# Calculated work function and density of states near the Fermi level of films that contain aluminium

The table lists the work function and density of states near the Fermi level of 8 films that contain aluminium, calculated with PBE in CP2K. The geometries used here had been relaxed with PBEsol.

| crystal | crystal structure | film | work function (eV) | DOS within 0.2 eV of the Fermi level (states/eV per atom) |
|---|---|---|---|---|
| Y5Mn5Al3Ga2(100) | – | 10 Å, Ga at the surface | 3.6 | 0.9 |
| ZrAl3(100) | I4/mmm | 6.0 Å | 4.4 | 0.7 |
| Ti4Al2CN(10-10) | P-3m1 | 13.0 Å | 3.5 | 0.6 |
| AlNi(11-20) | R-3m | 5.4 Å | 4.2 | 0.6 |
| AlNi2As(010) | Pmc2_1 | 5.6 Å | 4.6 | 0.6 |
| Al4Pt(110) | I4/m | 4.4 Å | 4.4 | 0.6 |
| Al3NiRu(100) | I4mm | 6.1 Å | 4.1 | 0.5 |
| Al4Ni3(110) | C2/m | 7.2 Å | 4.2 | 0.5 |

AlNi2As(010) shows the largest work function, 4.6 eV, while Ti4Al2CN(10-10) shows the smallest work function, 3.5 eV. The work function and the density of states near the Fermi level show no clear relation in this table.